## Calculated minimum direct gap, effective hole mass and volume per atom of crystals that contain calcium

The table below lists the minimum direct gap, effective hole mass and volume per atom of 16 crystals that contain calcium, which we calculate with PBEsol in VASP.

```
crystal       structure  minimum direct gap (eV)  hole mass (mₑ)  volume per atom (Å³)
CaMg2BiAs          P3m1                    0.554           0.175                26.106
CaMg2AsP           P3m1                    1.960           0.291                22.033
CaLa3As3S         P-6m2                    0.775           0.323                32.261
Ca3P2             P-3m1                    1.654           0.424                25.297
Ca10As5Br4Cl       R-3m                    1.482           0.540                27.103
Ca2AsCl            R-3m                    1.397           0.561                25.778
BaCaH4           Pmn2_1                    2.895           1.108                14.635
Ca3Ti2SnO9         Cmmm                    2.733           1.185                11.947
CaZrGa2O6           R32                    3.470           1.196                10.699
BaCaZr2O6         I-42m                    3.726           1.276                13.740
CaTi2PbO6          Imm2                    1.963           1.376                11.632
Ca2HfTiO6        P4/mmm                    1.991           1.424                12.448
CaHfO3         P6_3/mmc                    3.683           1.580                13.904
Ca2TiSnO6          Pmm2                    3.257           1.587                12.540
Rb3Ca2Cl7        I4/mmm                    5.078           2.106                31.483
CaSb2O6           P-31m                    3.143           3.247                13.429
```

Rb3Ca2Cl7 has the largest minimum direct gap in the table, 5.078 eV, and CaMg2BiAs has the smallest, 0.554 eV. The table shows a general tendency for the effective hole mass to increase along with the minimum direct gap, although not in every case. An exception is BaCaZr2O6: its minimum direct gap of 3.726 eV is larger than that of CaSb2O6 (3.143 eV), while its effective hole mass of 1.276 mₑ is smaller than that of CaSb2O6 (3.247 mₑ). Averaged over the 5 crystals that contain arsenic, the minimum direct gap is 1.234 eV, compared with 3.054 eV for the rest.